Calculated values of density and mean nearest-neighbour distance are given below for 8 elemental crystals. All were obtained with ADP using LAMMPS.

```
crystal  structure  density (g/cm³)  mean nearest-neighbour distance (Å)
Zr             hcp            6.544                               3.1831
Zr          P6/mmm            6.663                               2.9725
Nb            Fddd            8.684                               2.7643
Ni             hcp            8.902                               2.4820
Cu             fcc            8.935                               2.5562
Ni             fcc            8.939                               2.4890
Ta             fcc           15.705                               3.0021
Ta             bcc           16.662                               2.8613
```

The highest density in the table is found for Ta (bcc) (16.662 g/cm³), the lowest for Zr (hcp) (6.544 g/cm³). Within this set of crystals, the density shows no evident dependence on the mean nearest-neighbour distance.